# A survey of crystals that contain indium by calculated minimum direct gaps

For 10 crystals that contain indium, the minimum direct gaps listed here were calculated with B3PW91, using PySCF. Before these calculations, the structures were relaxed with another method, PBEsol. Mean atomic masses are taken from the formula rather than from the calculations.

```
crystal,structure,minimum direct gap (eV),mean atomic mass (u)
Al2InP3,P3m1,3.16,43.6
AlInP2,P-4m2,2.94,50.9
AlGaIn2P4,P3m1,1.96,56.3
AlInAsP,R3m,2.36,61.9
InN,wurtzite,0.96,64.4
Al2InAs3,P3m1,2.02,65.6
GaIn2AsP2,Imm2,1.64,72.7
InP,wurtzite,1.79,72.9
InAlSb2,P-4m2,1.56,96.3
InSb,zinc blende,0.61,118.3
```

In general, a higher mean atomic mass goes with a smaller minimum direct gap, though not in every case. Against this tendency, InP has a higher mean atomic mass than InN (72.9 u against 64.4 u) but a larger minimum direct gap (1.79 eV against 0.96 eV). InN and Al2InAs3 have nearly the same mean atomic mass (64.4 u and 65.6 u) but clearly different minimum direct gaps (0.96 eV and 2.02 eV). With 3.16 eV, Al2InP3 has the largest minimum direct gap in the table, and InSb has the smallest, at 0.61 eV.